Computed density, maximum atomic spin moment and mean nearest-neighbour distance for crystals that contain manganese

Below are calculated values for 10 crystals that contain manganese. The table gives the density, maximum atomic spin moment and mean nearest-neighbour distance, computed with PBE in VASP 6.6.1. The mean atomic mass is not a result of the calculations. It follows from the formula.

```
crystal             structure  density (g/cm³)  max. spin moment of an atom (μB)  mean nearest-neighbour distance (Å)  mean atomic mass (u)
MnZnS2                  P-3m1              4.5                               4.3                                 2.57                  46.1
MnS2                     Pnnm              4.6                               1.3                                 2.25                  39.7
CsMnF3       cubic perovskite              4.8                               4.6                                 2.37                  49.0
Mn2Zn2N                  Cmmm              6.4                               3.6                                 2.15                  50.9
NbMnSi                  P-62m              7.1                               0.8                                 2.46                  58.6
Mn3Cu3Sn2               P-3m1              8.3                               2.8                                 2.65                  74.1
MnFe4Co2Ni3              P4mm              8.5                               2.6                                 2.48                  57.2
Mn4CoNi2Pt               P4mm              9.4                               3.7                                 2.54                  73.9
TaMnFe4                 P-6m2             10.0                               3.3                                 2.49                  76.5
MnW3                     R-3m             16.8                               1.7                                 2.69                 151.6
```

The data give no clear trend between the density and the maximum atomic spin moment. Of all crystals in the table, CsMnF3 has the largest maximum atomic spin moment and NbMnSi the smallest.

Measured volumes are usually slightly smaller than those from PBE. So the calculated densities are slightly too low.